Table of ionisation energy and minimum direct gap for films that contain phosphorus

Listed below are 14 films that contain phosphorus with their ionisation energy and minimum direct gap. All values were computed with PBEsol using VASP 6.6.1.

| crystal | crystal structure | film | ionisation energy (eV) | minimum direct gap (eV) |
|---|---|---|---|---|
| Al4AsP3(010) | Cm | 3.9 Å | 5.9 | 2.22 |
| Li3PS4(100) | I-42m | 13.9 Å | 5.7 | 2.18 |
| ZnAlPS(11-20) | – | 13 Å, P at the surface | 5.8 | 1.97 |
| GaIn3As2P2(010) | Cm | 4.2 Å | 5.3 | 1.82 |
| AlInSbP(11-20) | R3m | 4.2 Å | 5.4 | 1.64 |
| GaBP2(11-20) | R3m | 3.5 Å | 5.7 | 1.54 |
| GaIn3P4(010) | Cm | 6.1 Å | 5.5 | 1.17 |
| Al4SbAs2P(11-20) | R3m | 8.1 Å | 5.2 | 1.13 |
| Al6SbAs3P2(010) | Cm | 18.1 Å | 5.1 | 1.08 |
| In2PBr(100) | Pmn2_1 | 8.3 Å | 5.0 | 0.92 |
| BaZn2AsP(101) | – | 8 Å, P at the surface | 4.5 | 0.80 |
| Al3P2N(11-20) | P3m1 | 5.4 Å | 5.4 | 0.75 |
| In2BiP(11-20) | R3m | 8.8 Å | 4.5 | 0.63 |
| AlGa2In3As3P3(010) | Cm | 6.1 Å | 5.3 | 0.50 |

Al4AsP3(010) has the largest minimum direct gap in the table, 2.22 eV. The smallest is that of AlGa2In3As3P3(010), 0.50 eV. Crystals with a higher ionisation energy tend to have a larger minimum direct gap. An exception is Al3P2N(11-20): its ionisation energy is higher than that of Al4SbAs2P(11-20) (5.4 eV against 5.2 eV), yet its minimum direct gap is smaller (0.75 eV against 1.13 eV).